For 8 crystals that contain cobalt, the table gives the band gaps. These are calculated values, obtained with PBE+U in SIESTA 5.4.2. Before these calculations, the structures were relaxed with a different method, PBEsol. Unlike the other columns, the mean atomic mass needs no calculation of this kind, since the formula alone fixes it.

```
crystal            band gap (eV)  mean atomic mass (u)
NaCoO2 (R-3m)              2.215                 28.48
AlCoO3 (R-3)               2.632                 26.78
MgCoO2 (Pmn2_1)            1.122                 28.81
CoO (R3m)                  0.859                 37.47
Mg3CoF8 (Cmmm)             3.671                 23.65
La2FeCoO6 (P-1)            0.000                 48.86
MgZnCo4O8 (F-43m)          1.930                 32.39
LiCoO2 (P6_3mc)            2.159                 24.47
```

In most of the table, the mean atomic mass falls as the band gap rises, so that a larger band gap tends to come with a lower mean atomic mass. NaCoO2 and LiCoO2 go against the tendency. Although the band gap of NaCoO2 is larger (2.215 eV versus 2.159 eV), its mean atomic mass is higher than that of LiCoO2 (28.48 u versus 24.47 u). The band gap is largest for Mg3CoF8, at 3.671 eV, and smallest for La2FeCoO6, at 0.000 eV.